### Table of erbium-doped crystals with their computed maximum gap near the Fermi level, substitution energy and maximum atomic spin moment

Each row is one of 7 erbium-doped crystals, and the columns give the maximum gap near the Fermi level, substitution energy and maximum atomic spin moment. The numbers are calculated, using PBEsol as implemented in the unnamed code.

```
crystal	crystal structure	defect	max. gap near the Fermi level (eV)	substitution energy (eV)	max. spin moment of an atom (μB)
HfO2	P4_2/nmc	Er-doped, cell of 24 atoms	3.47	2.321	3.1
SiO2	P3_221	Er-doped, cell of 27 atoms	4.70	1.985	3.1
BaTiO3	Amm2	Er-doped, cell of 40 atoms	1.92	1.940	3.1
Al2O3	C2/m	Er-doped, cell of 60 atoms	2.53	1.409	2.9
LaAlO3	R-3c	Er-doped, cell of 40 atoms	3.23	0.946	2.8
CaF2	fluorite	Er-doped, cell of 24 atoms	1.07	0.933	2.1
La2O3	P-3m1	Er-doped, cell of 45 atoms	2.44	0.523	2.9
```

The substitution energy spans from 0.523 eV for Er-doped La2O3 up to 2.321 eV for Er-doped HfO2. In general, a larger maximum atomic spin moment comes with a higher substitution energy in this table, with some exceptions. Er-doped La2O3 and Er-doped LaAlO3 go against the trend. Er-doped La2O3 has the larger maximum atomic spin moment of the two (2.9 μB versus 2.8 μB), but its substitution energy of 0.523 eV is lower than the 0.946 eV we get for Er-doped LaAlO3.

These defect energies are for neutral defects, with atoms exchanged with the pure elements.